### Crystals with the rock-salt structure and their calculated density of states near the Fermi level and Fermi velocity

Below are the density of states near the Fermi level and Fermi velocity of 7 crystals with the rock-salt structure. They were calculated with LDA. The program was Quantum ESPRESSO. All structures had already been relaxed with r2SCAN. This is a different method from the one used for the values. The formula of each crystal gives its mean atomic mass. No calculation is involved in that value.

\begin{tabular}{lrrr}
\hline
crystal & DOS within 0.2 eV of the Fermi level (states/eV per atom) & mean atomic mass (u) & mean Fermi velocity (×10⁵ m/s) \\
\hline
CoO & 1.90 & 37.5 & 1.35 \\
ScS & 0.54 & 38.5 & 7.10 \\
PdTe & 0.64 & 117.0 & 9.29 \\
ZnS & 0.28 & 48.7 & 3.75 \\
FeO & 0.67 & 35.9 & 3.10 \\
NiSi & 0.57 & 43.4 & 8.13 \\
KS & 3.55 & 35.6 & 1.14 \\
\hline
\end{tabular}

Among these crystals, the Fermi velocity is highest for PdTe (9.29 ×10⁵ m/s). It is lowest for KS (1.14 ×10⁵ m/s). Crystals with a higher mean atomic mass mostly have a higher Fermi velocity as well. Compare CoO with FeO. The mean atomic mass is higher for CoO (37.5 u against 35.9 u). The Fermi velocity is lower for CoO (1.35 ×10⁵ m/s against 3.10 ×10⁵ m/s). This runs against the tendency.